Crystals of three elements: computed maximum atomic spin moment and band gap

Below you will find maximum atomic spin moment and band gap of 6 crystals of three elements. The numbers come from r2SCAN calculations run in GPAW. The mean atomic mass in the table is not a calculated result. It follows directly from the formula.

| crystal | max. spin moment of an atom (μB) | band gap (eV) | mean atomic mass (u) |
|---|---|---|---|
| TiFe2O4 (spinel) | 3.6 | 0.00 | 31.94 |
| TiNi2O4 (spinel) | 1.7 | 1.98 | 32.75 |
| Zn3CoF8 (C2/m) | 2.7 | 1.85 | 33.92 |
| TaVO4 (I4_1md) | 1.8 | 0.46 | 49.31 |
| FePtB (Fmmm) | 2.8 | 0.00 | 87.25 |
| Fe2NiPt (Pmm2) | 3.2 | 0.00 | 91.37 |

Crystals that contain iron (3 of them) average 0.00 eV in band gap, compared with 1.43 eV for the remainder. Sorting by maximum atomic spin moment mostly sorts by band gap in reverse: crystals with a larger maximum atomic spin moment generally show a smaller band gap. Zn3CoF8 goes against this: its maximum atomic spin moment is larger than that of TaVO4 (2.7 μB against 1.8 μB), yet its band gap is larger (1.85 eV against 0.46 eV).